## Calculated energies of the first bright exciton of crystals of two elements

Below are the energies of the first bright exciton of 9 crystals of two elements. They were calculated with HSE06+BSE. The program was VASP 6.6.1. All structures had already been relaxed with HSE06+D3. This is a different method from the one used for the values. Mean atomic mass comes directly from the formula. The calculations do not produce it.

```
crystal  structure  mean atomic mass (u)  first bright exciton (eV)
ZrS2     CdI2 type                    52                      2.238
HfS2     CdI2 type                    81                      2.494
AlS       P6_3/mmc                    30                      2.801
SeC           Pnma                    45                      3.346
CS2           Cmce                    25                      3.367
CS2           Pnma                    25                      3.428
SO2           Aea2                    21                      3.628
SiS2        P2_1/c                    31                      3.921
SiF4          C2/c                    21                      7.982
```

The table shows a tendency. The mean atomic mass mostly falls as the energy of the first bright exciton grows. SiS2 and CS2 (Cmce) go against this tendency. The energy of the first bright exciton of SiS2 is higher, at 3.921 eV against 3.367 eV. Yet its mean atomic mass is higher, at 31 u against 25 u. Among these crystals, the energy of the first bright exciton is highest for SiF4 (7.982 eV). It is lowest for ZrS2 (2.238 eV).